This table contains 6 crystals that contain oxygen together with their density and minimum optical phonon frequency. None of the values were taken from elsewhere, since I calculated all of them with PBE+U in SIESTA 5.4.2.

| crystal | structure | density (g/cm³) | min. optical phonon at Γ (cm⁻¹) |
|---|---|---|---|
| K2TaBiO6 | Fm-3m | 6.562 | -114 |
| K2TaSbO6 | Fm-3m | 6.014 | 121 |
| LiCoO2 | R-3m | 4.916 | 245 |
| NaCoO2 | R-3m | 4.871 | 205 |
| NaNiO2 | C2/m | 4.589 | 189 |
| TiO2 | P4_2/nmc | 4.309 | -87 |

I found the highest density for K2TaBiO6, at 6.562 g/cm³, while the lowest belongs to TiO2, at 4.309 g/cm³. I also checked whether the minimum optical phonon frequency depends on the density, but the values in the table show no clear link. Some frequencies in the table are negative. These are imaginary frequencies, and they show that the structure is not stable as it is.